Table of lattice parameter a and density, crystals of space group Pmmm that contain platinum

Calculations with MACE-MPA-0 in MACE gave the lattice parameter a and density shown here. The set covers 12 crystals of space group Pmmm that contain platinum.

\begin{tabular}{lrr}
\hline
crystal & a (Å) & density (g/cm³) \\
\hline
FeNi2Pt3 & 2.74 & 15.414 \\
FeCo2Pt3 & 2.71 & 15.318 \\
Fe2Ni3Pt3 & 3.68 & 13.742 \\
Mn6CuPt5 & 2.91 & 12.777 \\
Fe3CoNi5Pt3 & 3.66 & 12.192 \\
MnFe3Pd2Pt2 & 3.79 & 12.137 \\
NiCu7Ag2Pt2 & 3.70 & 11.323 \\
PtIrO4 & 3.23 & 11.151 \\
AlCo2Pt & 2.69 & 11.044 \\
Pt2RhIrO8 & 3.21 & 10.064 \\
PtRhO4 & 3.19 & 8.992 \\
PdPtS2 & 3.51 & 7.887 \\
\hline
\end{tabular}

The lattice parameter a gives no useful guide to the density for these crystals. These results say nothing about whether each crystal can be made. Some of the crystals are only known on paper.